### Calculated minimum direct gaps for crystals that contain nitrogen

Below are 6 crystals that contain nitrogen. Their minimum direct gaps come from calculations with LDA, run in GPAW. The crystal structures were relaxed beforehand with PBE, a different method from the one used for these values. Keep in mind that the mean atomic mass is fixed by the formula. It is not an outcome of the calculations.

| crystal | structure | mean atomic mass (u) | minimum direct gap (eV) |
|---|---|---|---|
| Al3InN4 | Pm | 31 | 2.02 |
| Sc3Al3In2N8 | Pm | 35 | 1.70 |
| YAlGaN3 | P3m1 | 38 | 1.50 |
| Ge3N4 | P6_3/m | 39 | 1.84 |
| Y2AlGaN4 | Pmm2 | 41 | 1.19 |
| Zr3Sn3N8 | Imm2 | 53 | 0.84 |

For most crystals here, the mean atomic mass and the minimum direct gap change in opposite directions. A higher mean atomic mass usually comes with a smaller minimum direct gap. The tendency does not hold everywhere. Take Ge3N4 and Sc3Al3In2N8. The mean atomic mass of Ge3N4 is 39 u and that of Sc3Al3In2N8 is 35 u, so Ge3N4 has the higher mean atomic mass. Even so, the minimum direct gap of Ge3N4 is larger than that of Sc3Al3In2N8, 1.84 eV compared with 1.70 eV. The largest minimum direct gap in this set belongs to Al3InN4, and the smallest minimum direct gap belongs to Zr3Sn3N8. Their values are 2.02 eV and 0.84 eV.